A table of maximum atomic spin moment and maximum gap near the Fermi level for point defects in crystals that contain chlorine

The table below collects the maximum atomic spin moment and maximum gap near the Fermi level of 6 point defects in crystals that contain chlorine, all of them calculated with PBE+D3(BJ) in CP2K. The crystal structures used here had been relaxed beforehand with PBE.

| crystal | crystal structure | defect | max. spin moment of an atom (μB) | max. gap near the Fermi level (eV) |
|---|---|---|---|---|
| BaClF | P4/nmm | H interstitial, cell of 25 atoms | 0.85 | 1.971 |
| Na2HCl | C2/m | Se-doped, +0.5% biaxial strain in the (10-10) plane, cell of 36 atoms | 0.88 | 3.213 |
| RbCl | R-3m | S-doped, +1% biaxial strain in the (111) plane, cell of 32 atoms | 0.92 | 3.619 |
| K5Br2Cl3 | C2/m | Br vacancy, cell of 29 atoms | 0.19 | 3.664 |
| BaCl2 | fluorite | Cl interstitial, cell of 25 atoms | 0.49 | 5.198 |
| CsClO4 | F-43m | Cs vacancy, cell of 23 atoms | 0.08 | 5.390 |

The maximum atomic spin moment and the maximum gap near the Fermi level tend to run in opposite directions: where the maximum atomic spin moment is larger, the maximum gap near the Fermi level is mostly smaller. Compare S-doped RbCl and the H interstitial in BaClF. Although the maximum atomic spin moment of S-doped RbCl is larger (0.92 μB against 0.85 μB), its maximum gap near the Fermi level (3.619 eV) is larger than the 1.971 eV of the H interstitial in BaClF. The maximum gaps near the Fermi level range from 1.971 eV for the H interstitial in BaClF up to 5.390 eV for the Cs vacancy in CsClO4.